**Table: ionisation energy, electron affinity and minimum direct gap of films with (11-20) faces**

The table below lists the ionisation energy, electron affinity and minimum direct gap of 11 films with (11-20) faces, all calculated with PBEsol in VASP 6.6.1.

| crystal | crystal structure | film | ionisation energy (eV) | electron affinity (eV) | minimum direct gap (eV) |
|---|---|---|---|---|---|
| Ga4InAs2P3(11-20) | R3m | 6.0 Å | 5.21 | 4.90 | 0.6 |
| Ge2TeSe(11-20) | R3m | 8.2 Å | 4.71 | 4.15 | 0.7 |
| In20Sb2As3P15(11-20) | – | 10 Å, Sb at the surface | 5.02 | 4.13 | 1.0 |
| GaAlSb2(11-20) | P3m1 | 8.7 Å | 4.93 | 4.01 | 1.2 |
| Mg5Zn5Se6O4(11-20) | – | 10 Å, O at the surface | 5.42 | 3.70 | 1.7 |
| Mg2SeS(11-20) | R-3m | 7.5 Å | 5.16 | 3.66 | 1.5 |
| Y2Ni2BiSb(11-20) | R3m | 4.5 Å | 3.51 | 3.19 | 0.3 |
| Sc2Ga5In3N10(11-20) | – | 8 Å, Sc at the surface | 4.37 | 2.99 | 1.4 |
| BaMgC2O6(11-20) | R-3m | 10.1 Å | 6.59 | 2.81 | 3.8 |
| CsInO2(11-20) | P6_3/mmc | 3.4 Å | 4.39 | 2.05 | 2.3 |
| Sc2O3(11-20) | R3m | 10.2 Å | 5.29 | 1.50 | 3.8 |

In most cases, a crystal with a larger electron affinity showed a smaller minimum direct gap. In20Sb2As3P15(11-20) and Y2Ni2BiSb(11-20) were one exception. Although In20Sb2As3P15(11-20) had the larger electron affinity (4.13 eV, against 3.19 eV for Y2Ni2BiSb(11-20)), its minimum direct gap of 1.0 eV was larger than the 0.3 eV of Y2Ni2BiSb(11-20). The mean electron affinity was 2.52 eV among the 4 crystals that contain oxygen and 3.86 eV among the rest. At the top of the range for electron affinity stood Ga4InAs2P3(11-20) with 4.90 eV, and at the bottom stood Sc2O3(11-20) with 1.50 eV.